Here are 9 crystals of space group I-4m2. For each one the table gives the mean nearest-neighbour distance, elastic constant C12 and band gap. These are calculated values, from r2SCAN runs in VASP.

\begin{tabular}{lrrr}
\hline
crystal & mean nearest-neighbour distance (Å) & C12 (GPa) & band gap (eV) \\
\hline
LaNbGe2O8 & 1.842 & 60.74 & 2.8 \\
LaNbSiGeO8 & 1.789 & 56.69 & 2.7 \\
Al3As2N & 2.214 & 50.68 & 0.7 \\
Ga3As2N & 2.247 & 39.01 & 0.0 \\
GaIn2As3 & 2.561 & 24.75 & 0.2 \\
GaIn2AsP2 & 2.492 & 27.78 & 0.8 \\
In3As2N & 2.438 & 40.37 & 0.0 \\
AlIn2P3 & 2.467 & 32.11 & 1.8 \\
Mg4CdSe3S2 & 2.515 & 31.73 & 2.6 \\
\hline
\end{tabular}

Here elastic constant C12 and mean nearest-neighbour distance mostly move in opposite directions. A higher elastic constant C12 usually comes with a smaller mean nearest-neighbour distance. Compare LaNbGe2O8 and LaNbSiGeO8. LaNbGe2O8 has the higher elastic constant C12, 60.74 GPa against 56.69 GPa. But its mean nearest-neighbour distance, 1.842 Å, is larger than the 1.789 Å of LaNbSiGeO8.

Not all of these crystals are known to be makeable. Some exist only on paper, and these calculations do not settle the matter.